**Calculated maximum atomic spin moment and gap between filled and empty levels for point defects in crystals that contain chlorine**

Here are the maximum atomic spin moment and gap between filled and empty levels I got for 11 point defects in crystals that contain chlorine. All values were calculated in CP2K with PBEsol. The geometries came from an earlier relaxation with r2SCAN.

| crystal | crystal structure | defect | max. spin moment of an atom (μB) | gap between filled and empty levels (eV) |
|---|---|---|---|---|
| KFeCl4 | P2_1/c | S-doped, cell of 24 atoms | 3.90 | 0.226 |
| K2BrCl | R-3m | Se-doped, cell of 28 atoms | 0.94 | 0.237 |
| K2PtCl4 | P4/mmm | Sb-doped, cell of 28 atoms | 0.88 | 0.716 |
| LiNbCl6 | R-3 | W-doped, cell of 32 atoms | 0.78 | 0.000 |
| SrClF | P4/nmm | Te-doped, cell of 24 atoms | 0.76 | 0.000 |
| CdHClO | P6_3mc | S-doped, cell of 32 atoms | 0.72 | 0.000 |
| Cs2LiYCl6 | Fm-3m | Cl vacancy, cell of 29 atoms | 0.71 | 0.569 |
| Ba2BiSbCl2O4 | Amm2 | Bi-on-Ba antisite (site 2 of 2), cell of 30 atoms | 0.69 | 0.185 |
| Cs2PtCl3F3 | Fmm2 | Cl vacancy (site 2 of 2), cell of 35 atoms | 0.67 | 1.105 |
| YClO | P4/nmm | Cl vacancy, cell of 23 atoms | 0.24 | 0.300 |
| K2PdCl4 | P4/mmm | K vacancy, cell of 27 atoms | 0.15 | 0.000 |

Plotting the maximum atomic spin moment against the gap between filled and empty levels for these crystals gave no clear pattern.